## Data set of ionisation energy, electron affinity and band gap for films with (110) faces

Here you will find calculated values of the ionisation energy, electron affinity and band gap for 16 films with (110) faces. The calculations were done with PBE in CP2K. Structural relaxation was done beforehand with PBEsol, and the values here were calculated on those structures.

<table>
<tr><th>crystal</th><th>crystal structure</th><th>film</th><th>ionisation energy (eV)</th><th>electron affinity (eV)</th><th>band gap (eV)</th></tr>
<tr><td>LaH3(110)</td><td>Fm-3m</td><td>9.7 Å</td><td>2.3</td><td>2.0</td><td>0.2</td></tr>
<tr><td>YSc3InN5(110)</td><td>I4mm</td><td>9.2 Å</td><td>3.5</td><td>2.8</td><td>0.7</td></tr>
<tr><td>YScInN3(110)</td><td>I4mm</td><td>4.7 Å</td><td>3.6</td><td>2.9</td><td>0.6</td></tr>
<tr><td>YSc4N5(110)</td><td>I4/m</td><td>5.1 Å</td><td>3.9</td><td>2.8</td><td>1.1</td></tr>
<tr><td>InBi(110)</td><td>zinc blende</td><td>4.8 Å</td><td>4.4</td><td>3.6</td><td>0.7</td></tr>
<tr><td>Mg4ZnO5(110)</td><td>I4/m</td><td>4.7 Å</td><td>4.6</td><td>2.8</td><td>1.8</td></tr>
<tr><td>Mg3ZnO4(110)</td><td>P4/mmm</td><td>6.3 Å</td><td>4.8</td><td>2.5</td><td>2.3</td></tr>
<tr><td>ZrSiO4(110)</td><td>F-43m</td><td>5.8 Å</td><td>5.3</td><td>4.2</td><td>1.1</td></tr>
<tr><td>ZrHfO4(110)</td><td>I4_1/a</td><td>5.4 Å</td><td>5.3</td><td>2.4</td><td>2.9</td></tr>
<tr><td>CuBS2(110)</td><td>I-42d</td><td>7.0 Å</td><td>5.3</td><td>3.9</td><td>1.4</td></tr>
<tr><td>HgS(110)</td><td>zinc blende</td><td>4.2 Å</td><td>5.5</td><td>4.3</td><td>1.3</td></tr>
<tr><td>ZnS(110)</td><td>zinc blende</td><td>9.5 Å</td><td>6.0</td><td>3.5</td><td>2.5</td></tr>
<tr><td>Cs2TiBr2Cl4(110)</td><td>Imm2</td><td>18.0 Å</td><td>6.1</td><td>4.4</td><td>1.7</td></tr>
<tr><td>NaCl(110)</td><td>rock salt</td><td>7.9 Å</td><td>6.3</td><td>2.0</td><td>4.3</td></tr>
<tr><td>HfTiO4(110)</td><td>I4_1md</td><td>4.7 Å</td><td>7.8</td><td>4.0</td><td>3.9</td></tr>
<tr><td>NbBO4(110)</td><td>I4_1/amd</td><td>8.8 Å</td><td>7.9</td><td>5.3</td><td>2.7</td></tr>
</table>

NbBO4(110) has the highest ionisation energy in this set, 7.9 eV, while LaH3(110) has the lowest, 2.3 eV. As a general tendency, the band gap is larger where the ionisation energy is higher. Compare HgS(110) with Mg3ZnO4(110). Although HgS(110) has the higher ionisation energy (5.5 eV, against 4.8 eV for Mg3ZnO4(110)), its band gap of 1.3 eV is smaller than the 2.3 eV of Mg3ZnO4(110). The 3 crystals that contain yttrium have a mean ionisation energy of 3.7 eV, and the others one of 5.5 eV.